**Table of maximum zone-centre phonon frequency without LO shift, lattice parameter a and Young's modulus for crystals with the rock-salt structure that contain hydrogen**

Below you'll find 7 crystals with the rock-salt structure that contain hydrogen with their maximum zone-centre phonon frequency without LO shift, lattice parameter a and Young's modulus. These are calculated values. The method was PBEsol, run in Quantum ESPRESSO. The mean atomic mass was not calculated. It is read off from the formula of each crystal.

\begin{tabular}{lrrrr}
\hline
crystal & max. phonon at Γ, no LO shift (cm⁻¹) & a (Å) & Young's modulus (GPa) & mean atomic mass (u) \\
\hline
CsH & 401.93 & 6.2466 & 18.02 & 67.0 \\
RbH & 438.63 & 5.9256 & 21.96 & 43.2 \\
KH & 480.82 & 5.5761 & 27.48 & 20.1 \\
NaH & 521.90 & 4.7914 & 48.04 & 12.0 \\
LiH & 621.70 & 3.9806 & 95.72 & 4.0 \\
NiH & 613.65 & 3.6689 & 210.46 & 29.9 \\
CoH & 759.65 & 3.6487 & 329.66 & 30.0 \\
\hline
\end{tabular}

The highest Young's modulus belongs to CoH, with 329.66 GPa. The lowest belongs to CsH, with 18.02 GPa. Ranking by Young's modulus gives the sequence by lattice parameter a reversed, all the way through.